For 8 crystals that contain nitrogen we calculated the densities of states near the Fermi level with r2SCAN in VASP 6.6.1, and the table collects the results. We took the structures as relaxed with PBE and did not relax them again. Keep in mind that the mean atomic mass comes from the formula, not from the calculations.

```
crystal             DOS within 0.2 eV of the Fermi level (states/eV per atom)  mean atomic mass (u)
Cr6IrRuN2 (P4/mmm)                                                       1.22                 63.33
HfTi2NbN4 (P2/m)                                                         0.42                 52.89
WMoN2 (P6_3/mmc)                                                         0.33                 76.95
TiNb3N4 (P-6m2)                                                          0.33                 47.83
Zr3HfN4 (Cmmm)                                                           0.32                 63.52
AlWN (P4/nmm)                                                            0.26                 74.94
Hf4CN3 (C2/m)                                                            0.26                 96.00
ZrHf2CN2 (Imm2)                                                          0.25                 81.37
```

The density of states near the Fermi level and the mean atomic mass mostly pull in opposite directions here. Where the density of states near the Fermi level is higher, the mean atomic mass is usually lower. Not every pair fits. For Cr6IrRuN2 the density of states near the Fermi level is 1.22 states/eV per atom and for TiNb3N4 it is 0.33 states/eV per atom, so Cr6IrRuN2 is ahead there. Its mean atomic mass, however, is higher: 63.33 u for Cr6IrRuN2, 47.83 u for TiNb3N4. The density of states near the Fermi level spans from 0.25 states/eV per atom for ZrHf2CN2 up to 1.22 states/eV per atom for Cr6IrRuN2.